Results for crystals that contain phosphorus: mean nearest-neighbour distance, maximum zone-centre phonon frequency without LO shift and minimum optical phonon frequency

I ran SevenNet-l3i5 calculations in SevenNet for 10 crystals that contain phosphorus, and the table gives their mean nearest-neighbour distance, maximum zone-centre phonon frequency without LO shift and minimum optical phonon frequency. Unlike the other columns, the mean atomic mass follows from the formula alone and needs no calculation.

| crystal | structure | mean nearest-neighbour distance (Å) | max. phonon at Γ, no LO shift (cm⁻¹) | min. optical phonon at Γ (cm⁻¹) | mean atomic mass (u) |
|---|---|---|---|---|---|
| Zr4Ni3P8 | P-4m2 | 2.452 | 361.29 | -80.70 | 52.6 |
| Al4P2TeSe | Fmm2 | 2.447 | 419.78 | -115.34 | 47.1 |
| MoP | WC type | 2.464 | 370.36 | 331.94 | 63.5 |
| Co2NiPdP2 | P-62m | 2.281 | 468.50 | -146.82 | 57.5 |
| LaPO4 | Cmcm | 1.773 | 1059.18 | -592.36 | 39.0 |
| ZnP4 | P2_1/c | 2.263 | 412.52 | -81.89 | 37.9 |
| InBSbP | Pmm2 | 2.196 | 704.21 | 69.39 | 69.6 |
| SrCd2P2 | P-3m1 | 2.760 | 234.13 | 72.80 | 74.9 |
| Ga3Bi2P | Imm2 | 2.534 | 307.65 | 41.52 | 109.7 |
| Cu6AsPO8 | P23 | 1.837 | 903.67 | -98.14 | 38.4 |

The minimum optical phonon frequency is highest for MoP (331.94 cm⁻¹) and lowest for LaPO4 (-592.36 cm⁻¹). The maximum zone-centre phonon frequency without LO shift and the minimum optical phonon frequency tend to move in opposite directions in this set. InBSbP does not follow this: its maximum zone-centre phonon frequency without LO shift is higher than that of ZnP4 (704.21 cm⁻¹ against 412.52 cm⁻¹), yet its minimum optical phonon frequency is higher (69.39 cm⁻¹ against -81.89 cm⁻¹). The phonon frequencies follow the usual convention: an imaginary frequency is written as a negative value, and any such value shows that this form of the structure is not stable. Whether each of these crystals can actually be made is not something these calculations show, and some exist only on paper.